The numbers below are calculated, not measured: outward shift of the neighbours and defect formation energy for 8 point defects in crystals that contain arsenic, obtained with LDA in VASP.

| crystal | crystal structure | defect | mean outward shift of neighbours (Å) | defect formation energy (eV) |
|---|---|---|---|---|
| Al5GaSb4As2 | C2 | As-on-Al antisite (site 2 of 5), cell of 36 atoms | 0.10 | 1.484 |
| In5SbAs2P2 | R3m | In-on-As antisite (site 1 of 2), cell of 30 atoms | 0.08 | 2.014 |
| Al3In2As3P2 | R3m | Al-on-As antisite (next to 3 Al and 1 In), cell of 30 atoms | 0.06 | 3.289 |
| EuCuAs | P6_3/mmc | Cu-on-As antisite, cell of 24 atoms | 0.01 | 2.925 |
| In6SbAs3N2 | P3m1 | N vacancy (site 2 of 2), cell of 35 atoms | -0.02 | -0.405 |
| AlGaIn2SbAs3 | Pm | In-on-Sb antisite, cell of 32 atoms | -0.03 | 1.188 |
| AlGaInAs3 | Pmm2 | Ga-on-In antisite (site 2 of 2), cell of 24 atoms | -0.13 | -0.134 |
| Ga3AsP2 | I-4m2 | As vacancy, cell of 29 atoms | -0.37 | 3.064 |

Sorting by defect formation energy doesn't put the outward shift of the neighbours values in any recognisable order for this table. Of all the entries, the As vacancy in Ga3AsP2 has the smallest outward shift of the neighbours (-0.37 Å), while the As-on-Al antisite in Al5GaSb4As2 has the largest (0.10 Å).

For clarity: the defects carry no charge, and the energies assume atoms are exchanged with the pure elements.